# Films that contain hafnium: ionisation energy, electron affinity and band gap

Below are ionisation energy, electron affinity and band gap for 13 films that contain hafnium. All values come from PBEsol calculations run in GPAW.

\begin{tabular}{lrrrrr}
\hline
crystal & crystal structure & film & ionisation energy (eV) & electron affinity (eV) & band gap (eV) \\
\hline
HfO2(010) & – & 8 Å, Hf at the surface & 3.714 & 1.76 & 1.95 \\
Sr2HfSnO6(100) & I4/m & 5.7 Å & 5.438 & 2.48 & 2.96 \\
HfSO(001) & P2\_13 & 8.5 Å & 5.171 & 3.08 & 2.10 \\
HfSiO4(110) & I4\_1/amd & 4.6 Å & 7.860 & 3.85 & 4.01 \\
Hf2WO6(010) & – & 8 Å, W at the surface & 5.506 & 3.99 & 1.52 \\
Hf2Ti2SeO7(100) & – & 8 Å, Se at the surface & 7.012 & 4.42 & 2.59 \\
HfSnS3(010) & Pnma & 7.4 Å & 5.962 & 4.44 & 1.52 \\
Hf3Se2O4(100) & – & 8 Å, Se at the surface & 5.682 & 4.90 & 0.78 \\
Hf2SeO3(100) & – & 10 Å, Se at the surface & 5.639 & 4.91 & 0.73 \\
Hf5S2O8(100) & – & 12 Å, S at the surface & 6.497 & 5.07 & 1.43 \\
HfSnS4(110) & – & 8 Å, S at the surface & 6.187 & 5.29 & 0.90 \\
Hf3Sn3Te2S10(110) & – & 8 Å, Te at the surface & 5.615 & 5.31 & 0.31 \\
HfTiS4(010) & Cmmm & 8.4 Å & 6.256 & 5.94 & 0.32 \\
\hline
\end{tabular}

HfTiS4(010) and HfO2(010) mark the two ends of the range in electron affinity, with 5.94 eV and 1.76 eV. Most crystals with a larger electron affinity have a smaller band gap, with some exceptions.

Compare HfSiO4(110) and HfO2(010). With 3.85 eV, the electron affinity of HfSiO4(110) is larger than the 1.76 eV of HfO2(010), yet its band gap, 4.01 eV, is larger than 1.95 eV. A mean electron affinity of 3.83 eV holds for the 9 crystals that contain oxygen. The rest average 5.25 eV.